Comparing distance to the site's neighbours, change in volume per atom and substitution energy across point defects in crystals that contain tantalum

All values in the table are calculated results: the distance to the site's neighbours, change in volume per atom and substitution energy of 7 point defects in crystals that contain tantalum, obtained with MACE-MPA-0 in MACE 0.3.16.

\begin{tabular}{lrrrrr}
\hline
crystal & crystal structure & defect & mean distance to neighbours (Å) & change in volume (\%) & substitution energy (eV) \\
\hline
TaNbC2 & P-6m2 & O-doped, cell of 32 atoms & 2.2176 & -0.162 & -2.04 \\
ZrTa2C3 & P-3m1 & Mn-doped, cell of 24 atoms & 2.2684 & -1.779 & 3.18 \\
Ta2Si3C5 & R3m & As-doped, cell of 30 atoms & 2.3539 & 3.466 & 0.71 \\
TaAlRu2 & P4/mmm & Mo-doped, cell of 32 atoms & 2.6926 & -0.392 & 1.24 \\
TiTaNbSi6 & P2 & In-doped, cell of 36 atoms & 2.7735 & 1.519 & 2.14 \\
Ta & bcc & W-doped, cell of 32 atoms & 2.8336 & -0.457 & -0.18 \\
Ta3Sn & Pm-3n & Ti-doped, cell of 32 atoms & 3.0775 & -0.119 & -0.42 \\
\hline
\end{tabular}

The distance to the site's neighbours ranges from 2.2176 Å for O-doped TaNbC2 up to 3.0775 Å for Ti-doped Ta3Sn. The change in volume per atom and the distance to the site's neighbours do not seem to be connected in any clear way here. The 3 crystals that contain carbon have a mean distance to the site's neighbours of 2.2800 Å, compared with 2.8443 Å for the others. For these neutral defects, the energies assume that atoms are exchanged with the pure elements.